### Table of formation energy, volume per atom and density for crystals that contain aluminium

The formation energy, volume per atom and density given here for 18 crystals that contain aluminium were calculated, with PBEsol as the method and VASP as the code. The mean atomic mass is not a result of the calculations. It follows directly from the formula.

| crystal | formation energy (eV/atom) | volume per atom (Å³) | density (g/cm³) | mean atomic mass (u) |
|---|---|---|---|---|
| NbAlCuPt (F-43m) | −0.4341 | 14.81 | 10.6 | 94.63 |
| TiNbAl10 (R-3) | −0.2253 | 16.02 | 3.5 | 34.22 |
| Al4Ni2RhIr (Pmm2) | −0.8335 | 12.59 | 8.6 | 65.06 |
| Al2Ni2Ag (R-3m) | −0.1359 | 13.39 | 6.9 | 55.84 |
| Al2Ni (CdI2 type) | −0.3124 | 13.50 | 4.6 | 37.55 |
| AlGaHgS4 (P2) | −0.7086 | 22.17 | 4.6 | 60.79 |
| AlGa2InSb4 (P222) | 0.0191 | 23.95 | 6.7 | 96.04 |
| LiAl2Hg2 (P4/nmm) | −0.0266 | 21.05 | 7.3 | 92.42 |
| AlGa3In4N8 (P3m1) | −0.3508 | 13.28 | 6.3 | 50.47 |
| TiAl5WMo (P4/mmm) | −0.1765 | 15.24 | 6.3 | 57.82 |
| TiAl2Ni3 (P-3m1) | −0.6484 | 12.15 | 6.3 | 46.32 |
| AlIn5Ni3 (P3m1) | −0.1773 | 18.50 | 7.7 | 86.35 |
| Al3NiPtRu (C2/m) | −0.8016 | 13.06 | 9.2 | 72.63 |
| Al2Ni7Si2 (P-6m2) | −0.5272 | 11.51 | 6.8 | 47.36 |
| InAlSb2 (Pmc2_1) | −0.0782 | 31.78 | 5.0 | 96.33 |
| V2Zn3Al3 (C222) | −0.0820 | 14.08 | 5.6 | 47.37 |
| Al2O3 (I4/mmm) | −2.9881 | 11.91 | 2.8 | 20.39 |
| Al5CuRu2 (Pmm2) | −0.4225 | 13.71 | 6.1 | 50.07 |

InAlSb2 has the largest volume per atom in the table, 31.78 Å³, and Al2Ni7Si2 the smallest, 11.51 Å³. In most cases, the crystal with the higher formation energy also has the larger volume per atom. An example that does not fit is Al2Ni2Ag, whose formation energy (−0.1359 eV/atom) is higher than that of AlGaHgS4 (−0.7086 eV/atom), although its volume per atom (13.39 Å³) is smaller than that of AlGaHgS4 (22.17 Å³). Splitting the table helps here: 4 crystals contain indium, with a mean volume per atom of 21.88 Å³, while the other crystals average 14.66 Å³.